Bulk modulus, shear modulus, lattice parameter c and mean nearest-neighbour distance across a set of crystals of space group Cmc2_1 that contain tin

We calculated the bulk modulus, shear modulus, lattice parameter c and mean nearest-neighbour distance of 6 crystals of space group Cmc2_1 that contain tin with PBEsol, running the calculations in the unnamed plane-wave code. The table gathers the results.

| crystal | bulk modulus (GPa) | shear modulus (GPa) | c (Å) | mean nearest-neighbour distance (Å) |
|---|---|---|---|---|
| Ag2SnTe3 | 44.44 | 12.77 | 7.421 | 2.741 |
| Si2Ge3Sn | 70.67 | 46.73 | 6.643 | 2.432 |
| Ag2SnTe2Se | 46.79 | 12.44 | 7.218 | 2.660 |
| Ba2SnAs2 | 36.19 | 18.81 | 7.044 | 2.909 |
| Ag2SnSeS2 | 56.94 | 13.54 | 6.808 | 2.459 |
| Si2SnC3 | 191.73 | 144.29 | 5.279 | 1.933 |

Ranking the table by bulk modulus gives the reverse of the sequence you get by ranking it by mean nearest-neighbour distance, with no crystal out of place. Scanning the mean nearest-neighbour distance column, you will find the largest value for Ba2SnAs2, at 2.909 Å, and the smallest for Si2SnC3, at 1.933 Å.